**Computed values of band gap and lattice parameter a: crystals of space group I4/mcm that contain oxygen**

Listed below are 8 crystals of space group I4/mcm that contain oxygen with their band gap and lattice parameter a, as obtained from LDA calculations in VASP.

| crystal | band gap (eV) | a (Å) |
|---|---|---|
| SrRuO3 | 0.0 | 5.4537 |
| PbTiO3 | 1.4 | 5.4893 |
| SrTiO3 | 1.9 | 5.4436 |
| SrHfO3 | 4.1 | 5.6539 |
| EuTiO3 | 0.0 | 5.3735 |
| MgTiO3 | 2.1 | 5.1979 |
| SrSnO3 | 2.1 | 5.6146 |
| CaTiO3 | 2.3 | 5.2868 |

In this set, the lattice parameter a shows no clear dependence on the band gap. Among the 5 crystals that contain titanium, the lattice parameter a averages 5.3582 Å. The other crystals average 5.5741 Å.